Calculated maximum gap near the Fermi level, distance to the site's neighbours and change in volume per atom of point defects in crystals that contain aluminium

This section turns to 15 point defects in crystals that contain aluminium, whose maximum gap near the Fermi level, distance to the site's neighbours and change in volume per atom were computed with PBE as implemented in VASP and are listed in the table that follows.

```
crystal	crystal structure	defect	max. gap near the Fermi level (eV)	mean distance to neighbours (Å)	change in volume (%)
ScAl3N4	Pmm2	16.7% Si	2.23	1.797	-1.791
ScAlN2	P3m1	25% Si	2.32	1.823	-0.578
Al2O3	R-3c	Sc-doped, cell of 40 atoms	5.58	2.076	2.277
VAlO4	I-4m2	Zn-doped, cell of 30 atoms	0.67	2.088	3.231
TaAlO4	I4_1md	Zn-doped, cell of 36 atoms	2.79	2.097	1.964
AlInO3	Cm	Zr-doped, cell of 30 atoms	1.34	2.153	5.518
Sc3Al2N5	R-3m	20% O	0.86	2.251	0.574
AlGaCu2S4	I-4	Si-doped, cell of 32 atoms	0.81	2.306	0.608
YAlInN3	P3m1	C-doped, cell of 24 atoms	0.90	2.316	1.110
Ga3AlAs4	Amm2	P-doped, cell of 32 atoms	0.51	2.414	-0.773
Al7As4P3	C2	Zn-doped, cell of 28 atoms	1.44	2.437	-0.064
Y2Sc2AlN5	Cm	10% Pb	0.51	2.488	1.432
AlAs	zinc blende	Ga-doped, cell of 54 atoms	1.50	2.492	0.036
Al2SbAs	R3m	Zn-doped, cell of 28 atoms	0.47	2.573	-0.489
AlIn2As2P	P3m1	Cd-doped, cell of 24 atoms	0.40	2.597	-0.321
```

Of all the crystals listed, Cd-doped AlIn2As2P shows the largest distance to the site's neighbours (2.597 Å), while the smallest distance to the site's neighbours belongs to ScAl3N4 with 16.7% Si (1.797 Å). In most cases, a crystal whose distance to the site's neighbours is larger than that of another has the smaller maximum gap near the Fermi level of the two, though some pairs depart from this pattern. An exception can be seen in Ga-doped AlAs compared with Zn-doped VAlO4, since Ga-doped AlAs has a larger distance to the site's neighbours (2.492 Å as opposed to 2.088 Å) but a larger maximum gap near the Fermi level (1.50 eV as opposed to 0.67 eV). For the 5 crystals that contain arsenic, the distance to the site's neighbours averages 2.503 Å, whereas for the remaining crystals it averages 2.139 Å. Zn-doped VAlO4 and Zn-doped TaAlO4 have nearly the same distance to the site's neighbours, 2.088 Å and 2.097 Å, yet their values of maximum gap near the Fermi level differ clearly, at 0.67 eV and 2.79 eV.